Point defects in crystals that contain oxygen: computed distance to the site's neighbours and change in volume per atom

Collected here are the distance to the site's neighbours and change in volume per atom of 15 point defects in crystals that contain oxygen, as obtained from MACE-MPA-0 calculations in MACE.

| crystal | crystal structure | defect | mean distance to neighbours (Å) | change in volume (%) |
|---|---|---|---|---|
| Zr2HfTiO8 | C222 | 16.7% V | 2.00 | -1.851 |
| HfSiO4 | I4_1/amd | Ta-doped, cell of 36 atoms | 2.15 | -0.521 |
| IrRu3O8 | Pmmm | 12.5% N | 1.96 | -0.258 |
| NaTlO2 | R-3m | N-doped, cell of 28 atoms | 2.44 | 0.179 |
| InGaZnO4 | R3m | Na-doped, cell of 49 atoms | 2.39 | 0.254 |
| SrTiO3 | cubic perovskite | Pb-doped, cell of 35 atoms | 2.81 | 0.374 |
| CaWO4 | I4_1/a | Bi-doped, cell of 48 atoms | 2.47 | 0.403 |
| Rb2Al2As2O7 | Imm2 | 14.3% N | 1.82 | 0.968 |
| MgAl2O4 | spinel | Zn-doped, cell of 56 atoms | 2.10 | 1.540 |
| GeO2 | Cmmm | 25% B, +0.75% biaxial strain in the (110) plane | 2.02 | 1.679 |
| AlCuO2 | P6_3/mmc | Cd-doped, cell of 32 atoms | 2.05 | 2.027 |
| TiSnO4 | F-43m | Sb-doped, cell of 24 atoms | 1.92 | 2.421 |
| Nb2O5 | Pmmn | 5% Cl | 2.40 | 3.554 |
| TiSiO4 | Pmn2_1 | 6.25% As | 2.27 | 7.273 |
| LiIO3 | P6_3 | W-doped, cell of 30 atoms | 1.81 | 9.934 |

Judging from these values, distance to the site's neighbours and change in volume per atom are not related in any evident manner. Close in distance to the site's neighbours (1.82 Å and 1.81 Å), the crystals Rb2Al2As2O7 with 14.3% N and W-doped LiIO3 are far apart in change in volume per atom, at 0.968 % and 9.934 %. Among these crystals, the largest distance to the site's neighbours belongs to Pb-doped SrTiO3 (2.81 Å) and the smallest distance to the site's neighbours to W-doped LiIO3 (1.81 Å).